# Worked example: maximum atomic spin moment and distance to the site's neighbours of point defects in crystals that contain chromium

Using the unnamed code at the PBEsol level, we computed the maximum atomic spin moment and distance to the site's neighbours of 11 point defects in crystals that contain chromium. The table collects these results.

| crystal | crystal structure | defect | max. spin moment of an atom (μB) | mean distance to neighbours (Å) |
|---|---|---|---|---|
| Sr2CrClO4 | Pbcm | Te-doped, cell of 32 atoms | 0.6 | 3.5217 |
| CrRh3 | Cu3Au type | 4.17% Pt | 1.8 | 2.6640 |
| CrCuS2 | R3m | Sn-doped, cell of 28 atoms | 2.5 | 2.6536 |
| CrIr3 | Cu3Au type | Co-doped, cell of 32 atoms | 1.7 | 2.6357 |
| ThCr4Al8 | I4/mmm | 25% Co | 2.1 | 2.5896 |
| Hf2CrCN2 | P3m1 | 12.5% Pb | 2.0 | 2.4294 |
| CrReO4 | P-43m | In-doped, cell of 48 atoms | 3.1 | 2.3597 |
| Cr2CuS4 | spinel | Co-doped, cell of 28 atoms | 2.4 | 2.2632 |
| Cr2GaAuO4 | C2/m | 25% Rh, −1% biaxial strain in the (001) plane | 2.3 | 2.0184 |
| CrF2 | P2_1/c | 6.25% O, −1.2% biaxial strain in the (100) plane | 3.0 | 1.9323 |
| MgCrF6 | R-3 | Fe-doped, cell of 32 atoms | 3.5 | 1.8634 |

The maximum atomic spin moment ranges from 0.6 μB for Te-doped Sr2CrClO4 to 3.5 μB for Fe-doped MgCrF6. In most cases, the crystal with the larger maximum atomic spin moment has the smaller distance to the site's neighbours. Sn-doped CrCuS2 and Hf2CrCN2 with 12.5% Pb go against this. The maximum atomic spin moment is larger for Sn-doped CrCuS2 (2.5 μB) than for Hf2CrCN2 with 12.5% Pb (2.0 μB), whereas the distance to the site's neighbours of Sn-doped CrCuS2, 2.6536 Å, is larger than that of Hf2CrCN2 with 12.5% Pb, 2.4294 Å. Another case that goes against the trend involves In-doped CrReO4 and Cr2GaAuO4 with 25% Rh. Although the maximum atomic spin moment of In-doped CrReO4 (3.1 μB) is larger than that of Cr2GaAuO4 with 25% Rh (2.3 μB), the distance to the site's neighbours of In-doped CrReO4 (2.3597 Å) is larger than that of Cr2GaAuO4 with 25% Rh (2.0184 Å).